Density of states near the Fermi level and volume per atom of crystals that contain aluminium

The table below lists the density of states near the Fermi level and volume per atom of 16 crystals that contain aluminium, calculated with BLYP in VASP 6.6.1.

| crystal | structure | DOS within 0.2 eV of the Fermi level (states/eV per atom) | volume per atom (Å³) |
|---|---|---|---|
| Al2CuRh | P4mm | 0.453 | 14.77 |
| Zr2AlC | P6_3/mmc | 0.350 | 18.08 |
| AlCo | CsCl type | 0.481 | 11.93 |
| Al3Ni | I4/mmm | 0.502 | 14.80 |
| Ti3Al2W | P4/mmm | 0.713 | 16.77 |
| Al3Cu | I4/mmm | 0.338 | 15.93 |
| HfAl3 | I4/mmm | 0.329 | 17.97 |
| Al2PN | R-3m | 0.191 | 12.53 |
| Nb2AlC | P6_3/mmc | 0.444 | 15.33 |
| Al4CoNi3 | R3 | 0.646 | 12.75 |
| Al4Ni | R-3m | 0.401 | 15.76 |
| TaAl3 | I4/mmm | 0.160 | 16.46 |
| V2AlC | P6_3/mmc | 0.633 | 12.47 |
| Nb2AlN | R-3m | 0.721 | 14.80 |
| TiNbAl2 | P4/mmm | 0.693 | 17.14 |
| Al4Cu | R-3m | 0.396 | 16.29 |

The density of states near the Fermi level and the volume per atom show no clear relation in this table.

BLYP usually gives volumes slightly larger than measured, and therefore densities slightly too low.